# Calculated electronic permittivity, minimum optical phonon frequency and mean nearest-neighbour distance of crystals of space group I4_1/amd

The following table gathers 8 crystals of space group I4_1/amd, together with their electronic permittivity, minimum optical phonon frequency and mean nearest-neighbour distance as calculated at the PBEsol level in VASP.

| crystal | electronic relative permittivity | min. optical phonon at Γ (cm⁻¹) | mean nearest-neighbour distance (Å) |
|---|---|---|---|
| LaVO4 | 4.260 | 81 | 1.84 |
| MgCrO4 | 4.191 | 69 | 1.72 |
| Li3BN2 | 3.899 | 135 | 1.69 |
| KScO2 | 4.338 | -313 | 2.12 |
| ScAgO2 | 6.652 | -29 | 2.13 |
| CaCu2O2 | 6.780 | 48 | 1.92 |
| ZrTiO4 | 5.226 | 103 | 1.85 |
| HfZnN2 | 9.560 | -92 | 2.18 |

If you plot the electronic permittivity against the mean nearest-neighbour distance, most points follow a rising trend, so a larger mean nearest-neighbour distance usually means a higher electronic permittivity. You can see an exception in KScO2 and CaCu2O2: KScO2 has the larger mean nearest-neighbour distance of the two, 2.12 Å compared with 1.92 Å, and still its electronic permittivity (4.338) is lower than that of CaCu2O2 (6.780). The mean nearest-neighbour distance is largest for HfZnN2, at 2.18 Å, and smallest for Li3BN2, at 1.69 Å. Compare KScO2 and ScAgO2: their mean nearest-neighbour distance is almost the same (2.12 Å and 2.13 Å), but their electronic permittivity clearly differs, 4.338 against 6.652.

When you look through the phonon frequencies in the table, keep in mind that a negative value stands for an imaginary frequency, so any such value shows that the structure is not stable in this form.